The values below are calculated, not measured. They give the density, mean nearest-neighbour distance and formation energy of 12 crystals that contain lithium, from SevenNet-l3i5 runs in SevenNet 0.13.0. A calculated result does not mean the crystal can be made. Some of the crystals here are known only on paper.

```
crystal,structure,density (g/cm³),mean nearest-neighbour distance (Å),formation energy (eV/atom)
Li12Ag3Hg,Pm-3m,3.664,2.794,-0.193
LiSn,P2/m,5.004,3.016,-0.329
Li2Y,cubic Laves,2.455,3.075,0.088
Li2Ge2O5,Ccc2,3.365,1.796,-1.861
LiZnAs,half-Heusler,4.576,2.589,-0.531
Li2TiTa,Pmm2,5.814,2.751,0.356
LiDy4Cd2Re,R-3m,9.016,2.977,-0.082
Li2HfTa,Pmm2,8.222,2.809,0.380
Li3Ag,Fm-3m,3.152,2.803,-0.169
LiTaGeO5,C2/c,5.437,1.846,-2.323
LiTaO3,Amm2,6.227,1.925,-2.622
LiNbGeO5,Pnma,4.083,1.817,-2.181
```

Knowing the formation energy of a crystal here does not tell us much about its density. Of all crystals here, LiDy4Cd2Re has the highest density. Its value is 9.016 g/cm³. The lowest density belongs to Li2Y, with 2.455 g/cm³. Split the table in two. The 4 crystals that contain tantalum have a mean density of 6.425 g/cm³. The remaining ones average 4.414 g/cm³.